# Crystals that contain carbon compared by elastic constant C12, Debye temperature, elastic constant C44 and mean nearest-neighbour distance

Here we look at 17 crystals that contain carbon. For each one, the table gives the elastic constant C12, Debye temperature, elastic constant C44 and mean nearest-neighbour distance, calculated with PET-OMAD-S using UPET 0.3.1.

```
crystal           C12 (GPa)  elastic Debye temperature (K)  C44 (GPa)  mean nearest-neighbour distance (Å)
Ta2NbC3 (I4/mmm)        270                         523.62     110.19                                2.203
TiVCN (P4/mmm)          201                         851.56     138.65                                2.066
Zr2VCN2 (I4mm)          185                         672.46     105.48                                2.123
Ta2NbC3 (P-3m1)         180                         516.72     195.76                                2.214
HfVWC3 (P3m1)           163                         582.57     209.75                                2.150
Sc2PC2 (I4/mmm)         162                         597.93      41.00                                1.924
HfSi5C6 (R3)            148                         741.05     124.24                                1.904
NbC (rock salt)         129                         613.87     100.79                                2.226
Nb4C3N (Pm-3m)          123                         624.16     101.16                                2.217
Si7GeC8 (P3m1)          109                        1028.27     144.16                                1.893
W2Si3C5 (I-4m2)         105                         394.27      23.43                                1.921
CdCO3 (R-3c)             97                         395.76      35.90                                1.492
Al4TeSeC2 (R3m)          46                         387.24      20.32                                2.110
Sc3SnC (Pm-3m)           39                         514.92      75.04                                2.425
Lu3InC (Pm-3m)           36                         300.59      58.26                                2.557
SrHfC3N6 (R3)            29                         301.45      23.73                                1.435
KC (I4_1/acd)            16                         248.30       5.78                                2.120
```

- The Debye temperature runs from 248.30 K for KC up to 1028.27 K for Si7GeC8.
- Crystals with a higher elastic constant C44 mostly have a higher Debye temperature as well.
- Here is one case that does not fit: the elastic constant C44 is 195.76 GPa for Ta2NbC3 (P-3m1) and 105.48 GPa for Zr2VCN2, while the Debye temperature is 516.72 K for Ta2NbC3 (P-3m1) and 672.46 K for Zr2VCN2, so Ta2NbC3 (P-3m1) has the lower Debye temperature of the two.
- The crystals that contain silicon, 3 in all, have a mean Debye temperature of 721.20 K, while the other crystals have a mean of 509.37 K.

Keep in mind that calculations like these don't tell us whether all of these crystals can actually be made. Some of them exist only on paper.